Films with (11-20) faces, calculated ionisation energy, minimum direct gap and electron affinity

The table lists the ionisation energy, minimum direct gap and electron affinity of 8 films with (11-20) faces, calculated with HSE06 in Quantum ESPRESSO. The structures used here are those relaxed with r2SCAN.

```
crystal,crystal structure,film,ionisation energy (eV),minimum direct gap (eV),electron affinity (eV)
SrZrO2(11-20),R3m,5.5 Å,2.72,0.298,2.425
TiSi3C4(11-20),P3m1,6.3 Å,5.37,1.954,3.422
B2PN(11-20),R3m,8.7 Å,5.36,2.018,4.151
CaZn2P2(11-20),P-3m1,8.0 Å,4.56,2.041,2.552
YH2Cl(11-20),P6/mmm,11.4 Å,5.35,2.280,3.073
Al2PN(11-20),P3m1,5.2 Å,5.86,2.474,3.560
AlBN2(11-20),P3m1,8.6 Å,5.82,3.858,1.970
Al2O3(11-20),R3m,9.0 Å,7.75,5.220,2.681
```

Of these crystals, B2PN(11-20) has the largest electron affinity, at 4.151 eV, and AlBN2(11-20) the smallest electron affinity, at 1.970 eV. In this table, the electron affinity does not follow the ionisation energy in any clear way. Of the crystals, 3 contain phosphorus. Their mean electron affinity is 3.421 eV, against 2.714 eV for the rest. With almost equal ionisation energy, 5.86 eV for Al2PN(11-20) and 5.82 eV for AlBN2(11-20), the two differ clearly in electron affinity: 3.560 eV against 1.970 eV.